# Density, formation energy and volume per atom of crystals of space group R3m that contain selenium

For 7 crystals of space group R3m that contain selenium I calculated the density, formation energy and volume per atom with rev-vdW-DF2 in VASP 6.6.1. The results are in the table that follows.

| crystal | density (g/cm³) | formation energy (eV/atom) | volume per atom (Å³) |
|---|---|---|---|
| NiPt3Se4 | 10.460 | -0.241 | 19.05 |
| ReTeSe | 9.686 | 0.096 | 22.45 |
| Pt8Te7Se | 11.535 | -0.306 | 22.79 |
| ZrPbSeC | 6.940 | -0.011 | 23.29 |
| ZnCdSeS | 4.929 | -0.696 | 24.32 |
| TiPbSeC | 5.839 | 0.080 | 24.60 |
| Ga3BiTe4Se2 | 6.724 | -0.231 | 26.83 |

The volume per atom ranges from 19.05 Å³ for NiPt3Se4 to 26.83 Å³ for Ga3BiTe4Se2. I see a tendency for the density to run against the volume per atom: where the volume per atom is larger, the density is mostly lower. An example against the trend: Ga3BiTe4Se2 has a larger volume per atom than ZnCdSeS, 26.83 Å³ compared with 24.32 Å³, and still a higher density, 6.724 g/cm³ compared with 4.929 g/cm³. The mean atomic mass of Ga3BiTe4Se2 is 109 u, while that of ZnCdSeS is 72 u. This is why Ga3BiTe4Se2 is denser than ZnCdSeS despite its larger volume per atom.